# Computed distance to the site's neighbours and change in volume per atom of point defects in crystals that contain zinc

The table lists the distance to the site's neighbours and change in volume per atom of 6 point defects in crystals that contain zinc, which we calculate with rigid-ion Morse in LAMMPS.

```
crystal    crystal structure                      defect  mean distance to neighbours (Å)  change in volume (%)
ZnSnO3                   R3c  Ge-doped, cell of 40 atoms                           1.9311                -1.773
ZnGeO3                   R3c  Si-doped, cell of 40 atoms                           1.8628                -0.811
ZnAl2O4               spinel  Mg-doped, cell of 28 atoms                           1.9414                 0.170
MgZnSi2O6                 R3  Ge-doped, cell of 40 atoms                           1.8727                 0.921
MgZnO2                  P3m1                    11.1% Mn                           2.0744                 0.936
MgZn2O3                 Imm2                      25% Mn                           2.0659                 2.951
```

The table shows a tendency for the change in volume per atom to increase with the distance to the site's neighbours. A case that does not fit is the comparison of Ge-doped ZnSnO3 (distance to the site's neighbours 1.9311 Å, change in volume per atom -1.773 %) with Si-doped ZnGeO3 (distance to the site's neighbours 1.8628 Å, change in volume per atom -0.811 %), where the larger distance to the site's neighbours is accompanied by a smaller change in volume per atom. The mean distance to the site's neighbours is 2.0043 Å among the 3 crystals that contain magnesium and 1.9118 Å among the others. The distance to the site's neighbours is largest for MgZnO2 with 11.1% Mn, at 2.0744 Å, and smallest for Si-doped ZnGeO3, at 1.8628 Å.